## Calculated maximum zone-centre phonon frequency without LO shift and formation energy of crystals that contain potassium

Below are maximum zone-centre phonon frequency without LO shift and formation energy of 14 crystals that contain potassium. All values were calculated with PBEsol in VASP.

<table>
<tr><th>crystal</th><th>structure</th><th>max. phonon at Γ, no LO shift (cm⁻¹)</th><th>formation energy (eV/atom)</th></tr>
<tr><td>KIn2Cl3</td><td>Immm</td><td>145</td><td>-1.1597</td></tr>
<tr><td>KLuTe2</td><td>R-3m</td><td>146</td><td>-1.3103</td></tr>
<tr><td>KZnBi</td><td>P4/nmm</td><td>153</td><td>-0.2474</td></tr>
<tr><td>K3Br2Cl</td><td>P-6m2</td><td>173</td><td>-1.8603</td></tr>
<tr><td>K2ClF</td><td>P4/mmm</td><td>220</td><td>-2.2519</td></tr>
<tr><td>KNaF2</td><td>R-3m</td><td>282</td><td>-2.6882</td></tr>
<tr><td>K2CuP</td><td>Cmcm</td><td>354</td><td>-0.3181</td></tr>
<tr><td>KH</td><td>rock salt</td><td>470</td><td>-0.2181</td></tr>
<tr><td>KS3Cl</td><td>R3m</td><td>528</td><td>-0.3729</td></tr>
<tr><td>K2PtF6</td><td>P-3m1</td><td>586</td><td>-2.1608</td></tr>
<tr><td>KNa2AuO2</td><td>I4mm</td><td>587</td><td>-1.0903</td></tr>
<tr><td>KNaGeF6</td><td>F-43m</td><td>606</td><td>-2.7411</td></tr>
<tr><td>K4BeP2</td><td>R-3m</td><td>859</td><td>-0.3599</td></tr>
<tr><td>K2ZnH4</td><td>I4/mmm</td><td>1052</td><td>-0.1587</td></tr>
</table>

The highest formation energy belongs to K2ZnH4 (-0.1587 eV/atom), the lowest to KNaGeF6 (-2.7411 eV/atom). Between the maximum zone-centre phonon frequency without LO shift and the formation energy of these crystals no clear connection appears. K2PtF6 and KNa2AuO2 match in maximum zone-centre phonon frequency without LO shift (586 cm⁻¹ against 587 cm⁻¹) but not in formation energy (-2.1608 eV/atom against -1.0903 eV/atom). Mean formation energy: -2.4605 eV/atom for the 4 crystals that contain fluorine, -0.7096 eV/atom for the rest.